Crystals of space group I-4m2 that contain sulfur: minimum direct gap and volume per atom

This covers 9 crystals of space group I-4m2 that contain sulfur. The minimum direct gap and volume per atom in the table were all obtained from PBE calculations in VASP.

| crystal | minimum direct gap (eV) | volume per atom (Å³) |
|---|---|---|
| LaAgSO | 1.65 | 20.5 |
| MgZn4S5 | 2.21 | 20.7 |
| Zn4CdS5 | 1.69 | 21.3 |
| Zn2CdS3 | 1.54 | 22.0 |
| ScGeSbS4 | 0.38 | 22.3 |
| Zn4PbS5 | 1.77 | 22.7 |
| Zn5Te2S3 | 0.98 | 23.6 |
| YGeSbS4 | 0.35 | 23.8 |
| Pb5Te2S3 | 0.64 | 41.1 |

As a rule, a larger volume per atom goes along with a smaller minimum direct gap in this table, though it doesn't hold for every pair. It doesn't hold for Zn4PbS5 and LaAgSO. With 22.7 Å³ against 20.5 Å³, Zn4PbS5 has the larger volume per atom of the two, yet its minimum direct gap (1.77 eV) is larger than that of LaAgSO (1.65 eV). Zn5Te2S3 also goes against the trend when compared with ScGeSbS4. Its volume per atom is larger at 23.6 Å³ against 22.3 Å³, while its minimum direct gap is larger at 0.98 eV against 0.38 eV.